### Antimony-doped crystals that contain sulfur: gap between filled and empty levels and maximum atomic spin moment

The table lists 6 antimony-doped crystals that contain sulfur. For each crystal it gives the gap between filled and empty levels and maximum atomic spin moment. All values were calculated with HSE06@PBE in GPAW 26.7.0. A separate relaxation with PBE gave the crystal structures.

| crystal | crystal structure | defect | gap between filled and empty levels (eV) | max. spin moment of an atom (μB) |
|---|---|---|---|---|
| Cd2SeS | P3m1 | Sb-doped, cell of 36 atoms | 0.6 | 0.188 |
| Cs2Na2TeS | P4mm | Sb-doped, cell of 24 atoms | 0.8 | 0.247 |
| HgS | P3_221 | Sb-doped, cell of 24 atoms | 0.9 | 0.256 |
| La2PbS4 | I-42d | Sb-doped, cell of 28 atoms | 1.0 | 0.247 |
| Zn6TeS5 | P3m1 | Sb-doped, cell of 36 atoms | 1.0 | 0.261 |
| S | P3_121 | Sb-doped, cell of 27 atoms | 1.6 | 0.290 |

Crystals with a larger gap between filled and empty levels mostly have a larger maximum atomic spin moment as well. This is a tendency, not a strict rule. Compare Sb-doped La2PbS4 with Sb-doped HgS. The gap between filled and empty levels is larger for Sb-doped La2PbS4, at 1.0 eV against 0.9 eV. The maximum atomic spin moment of Sb-doped La2PbS4, 0.247 μB, is nevertheless smaller than that of Sb-doped HgS, 0.256 μB. Sb-doped S has the largest gap between filled and empty levels in the table, at 1.6 eV. Sb-doped Cd2SeS has the smallest, at 0.6 eV.